In the table that follows, each of 14 crystals that contain gallium is listed with its maximum zone-centre phonon frequency without LO shift, volume per atom and density, as calculated in tblite with GFN1-xTB.

| crystal | max. phonon at Γ, no LO shift (cm⁻¹) | volume per atom (Å³) | density (g/cm³) |
|---|---|---|---|
| Al2Ga2SbP3 (Pm) | 397.36 | 22.92 | 3.70 |
| AlGa2As3 (I-4m2) | 334.37 | 23.22 | 4.66 |
| AlGa5As5N (Pm) | 387.41 | 21.47 | 4.93 |
| ScGa5N6 (R3) | 521.99 | 12.27 | 5.39 |
| GaB5As2N4 (Amm2) | 1391.59 | 12.43 | 3.67 |
| Ga4SbAsP2 (R3m) | 329.12 | 24.36 | 4.58 |
| AlGa2InAs4 (P-4m2) | 329.48 | 23.85 | 5.06 |
| Al2Ga3InAs6 (P31m) | 353.15 | 23.25 | 4.92 |
| GaIn3P4 (P-4m2) | 360.03 | 25.27 | 4.42 |
| Ga4SbAs3 (P-43m) | 215.44 | 25.33 | 5.12 |
| Ga4SbAs5 (Cm) | 243.51 | 23.70 | 5.43 |
| Ga2In3As2P3 (Imm2) | 354.26 | 24.76 | 4.87 |
| Ga3SbAs4 (P3m1) | 241.26 | 25.26 | 5.18 |
| GaInAs2 (P3m1) | 253.68 | 25.22 | 5.50 |

The maximum zone-centre phonon frequency without LO shift is highest for GaB5As2N4, at 1391.59 cm⁻¹, and lowest for Ga4SbAs3, at 215.44 cm⁻¹. The volume per atom and the maximum zone-centre phonon frequency without LO shift tend to move in opposite directions: where the volume per atom is larger, the maximum zone-centre phonon frequency without LO shift is usually lower.

A case that runs against it is GaIn3P4, whose volume per atom of 25.27 Å³ exceeds the 23.70 Å³ of Ga4SbAs5, while its maximum zone-centre phonon frequency without LO shift of 360.03 cm⁻¹ is higher than the value for Ga4SbAs5, 243.51 cm⁻¹. Compare ScGa5N6 and GaB5As2N4. Their volume per atom is almost equal (12.27 Å³ and 12.43 Å³), while the maximum zone-centre phonon frequency without LO shift is 521.99 cm⁻¹ for the first and 1391.59 cm⁻¹ for the second.